Maximum zone-centre phonon frequency without LO shift, Young's modulus and lattice parameter b, crystals of space group P2/m that contain oxygen

Maximum zone-centre phonon frequency without LO shift, Young's modulus and lattice parameter b of 8 crystals of space group P2/m that contain oxygen, from PBE calculations in the unnamed plane-wave code.

```
crystal,"max. phonon at Γ, no LO shift (cm⁻¹)",Young's modulus (GPa),b (Å)
ZrSi3O8,886,379,2.831
SiGe2SnO8,814,303,2.943
KLaZrTiO6,765,233,4.066
ZrHf3O8,762,255,3.244
LiLaZrTiO6,762,233,4.079
Zr3GeO8,750,244,3.198
HfW3O8,729,290,2.864
TaW3O8,683,354,2.744
```

In this table, lattice parameter b does not follow maximum zone-centre phonon frequency without LO shift in any clear way. The maximum zone-centre phonon frequency without LO shift of KLaZrTiO6 (765 cm⁻¹) is close to that of ZrHf3O8 (762 cm⁻¹), while their lattice parameter b differs clearly, 4.066 Å against 3.244 Å. ZrSi3O8 has the highest maximum zone-centre phonon frequency without LO shift (886 cm⁻¹), and TaW3O8 has the lowest maximum zone-centre phonon frequency without LO shift (683 cm⁻¹).